**Table of outward shift of the neighbours and gap between filled and empty levels for point defects in crystals that contain silicon**

The outward shift of the neighbours and gap between filled and empty levels below were calculated for 18 point defects in crystals that contain silicon with r2SCAN, using VASP.

```
crystal    crystal structure                                                       defect  mean outward shift of neighbours (Å)  gap between filled and empty levels (eV)
SiGe2                 Pmn2_1                  Ge vacancy (next to 4 Si), cell of 23 atoms                                −0.613                                       0.0
Si3Sn                   P3m1                  Si vacancy (next to 4 Si), cell of 35 atoms                                −0.600                                       0.0
Si11Sn                    Cm                 Si vacancy (site 10 of 11), cell of 23 atoms                                −0.415                                       0.0
SiGeO4                    Pc                    O vacancy (site 4 of 4), cell of 23 atoms                                −0.267                                       4.8
LaAlSi                I4_1md                          Al-on-La antisite, cell of 30 atoms                                −0.264                                       0.0
Si3SnO8                   C2                   Si vacancy (site 1 of 2), cell of 23 atoms                                −0.229                                       1.2
TiSi4C5                   Cm             C-on-Si antisite (site 4 of 4), cell of 30 atoms                                −0.216                                       1.6
SiGeSn2O8                 C2                          Ge-on-Sn antisite, cell of 24 atoms                                −0.197                                       3.5
SiGe7                    R3m                   Ge vacancy (site 4 of 7), cell of 31 atoms                                −0.167                                       0.0
Si5Ge4Sn3               P3m1            Ge-on-Sn antisite (site 3 of 3), cell of 36 atoms                                −0.141                                       0.0
Si3Ge4Sn3                 Cm            Ge-on-Sn antisite (site 2 of 3), cell of 30 atoms                                −0.134                                       0.4
Si5Ge6Sn                  Pm                   Si vacancy (site 2 of 5), cell of 23 atoms                                −0.124                                       0.0
Si2GeN4                   Pm                    N vacancy (site 6 of 8), cell of 27 atoms                                −0.112                                       0.0
Hf2Si3C5                P3m1                   Hf vacancy (site 1 of 2), cell of 29 atoms                                −0.059                                       0.0
SiGe4SnN8               C2/m          N vacancy (next to 3 Ge and 1 Si), cell of 27 atoms                                 0.039                                       0.0
Si4Ge3Sn                  Cm  Sn-on-Si antisite (next to 2 Ge and 2 Si), cell of 32 atoms                                 0.176                                       0.4
Si5PbC6                   Pm             Si-on-C antisite (site 3 of 6), cell of 24 atoms                                 0.212                                       0.4
SiC                   P6_3mc                   Si vacancy (site 2 of 3), cell of 47 atoms                                 0.264                                       0.5
```

Across these crystals, gap between filled and empty levels and outward shift of the neighbours do not follow each other in any clear way. Averaged over the 4 crystals that contain carbon, the outward shift of the neighbours is 0.050 Å. For the others it is −0.218 Å. The outward shift of the neighbours ranges from −0.613 Å for the Ge vacancy in SiGe2 to 0.264 Å for the Si vacancy in SiC.